Computed mean nearest-neighbour distance and formation energy of crystals of space group P3m1 that contain germanium

This table gives calculated values of the mean nearest-neighbour distance and formation energy for 9 crystals of space group P3m1 that contain germanium. The calculations used r2SCAN and were carried out in VASP.

| crystal | mean nearest-neighbour distance (Å) | formation energy (eV/atom) |
|---|---|---|
| Lu2Au2GeSn | 2.7836 | -0.81 |
| Ge5SnTeSe5 | 2.6963 | -0.18 |
| Ni2Ir5Si2Ge2 | 2.4775 | -0.25 |
| Si3Ge3Sn2 | 2.4439 | 0.10 |
| SiGe7 | 2.4363 | 0.02 |
| Si4GeSn | 2.3908 | 0.10 |
| Co5Ni2Si2Ge2 | 2.3190 | -0.19 |
| TaGe2B | 2.2696 | 0.28 |
| Si5Ge4Sn3C4 | 2.1657 | 0.49 |

The largest mean nearest-neighbour distance in the table belongs to Lu2Au2GeSn, with 2.7836 Å. The smallest mean nearest-neighbour distance is that of Si5Ge4Sn3C4, with 2.1657 Å. The table shows a tendency for the mean nearest-neighbour distance to decrease as the formation energy increases, such that crystals with a higher formation energy mostly have a smaller mean nearest-neighbour distance. One deviation concerns Si3Ge3Sn2 and Co5Ni2Si2Ge2. The formation energy is higher for Si3Ge3Sn2, at 0.10 eV/atom against -0.19 eV/atom, but the mean nearest-neighbour distance of Si3Ge3Sn2, 2.4439 Å, is larger than that of Co5Ni2Si2Ge2, 2.3190 Å.